## Calculated lattice parameter a, longitudinal speed of sound and shear modulus for crystals of space group P-4m2 that contain antimony

The following 17 crystals of space group P-4m2 that contain antimony were calculated with PET-OMat-S. The program was UPET 0.3.1. The table shows their lattice parameter a, longitudinal speed of sound and shear modulus. The mean atomic mass is not a result of the calculations. It follows directly from the formula.

```
crystal,a (Å),longitudinal speed of sound (km/s),mean atomic mass (u),shear modulus (GPa)
Ba2Mg4PbSb3,5.28,3.15,94,11.69
Li4Ag2BiSb,4.67,3.08,72,12.40
In6Sb5P,4.61,3.54,111,19.21
InAlSb2,4.55,3.89,96,22.35
In6Sb5N,4.50,3.44,109,18.52
Al2GaInSb4,4.47,3.99,91,24.21
AlGa2InSb4,4.47,3.83,96,24.08
In2SbP,4.45,3.91,96,23.89
Ga2In4Sb3As3,4.43,3.75,99,22.92
Mg2Cu2SnSb,4.40,4.38,69,32.70
Al2SbAs,4.23,5.10,63,32.76
Ga2SbP,4.14,4.66,73,36.05
In4SbP2N,4.13,4.15,82,24.45
AlBSb2,4.03,4.93,70,37.48
Mn2Co2SbAs,4.01,5.18,71,56.59
B2SbP,3.47,7.19,44,100.75
Ni2SbBr,3.43,3.34,80,13.22
```

A trend is visible. Crystals with a higher shear modulus mostly show a higher longitudinal speed of sound. Compare Li4Ag2BiSb and Ba2Mg4PbSb3. The shear modulus of Li4Ag2BiSb is higher, at 12.40 GPa against 11.69 GPa. Yet its longitudinal speed of sound is lower: 3.08 km/s against 3.15 km/s. Among these crystals, the longitudinal speed of sound of B2SbP is highest, namely 7.19 km/s. That of Li4Ag2BiSb is lowest, namely 3.08 km/s.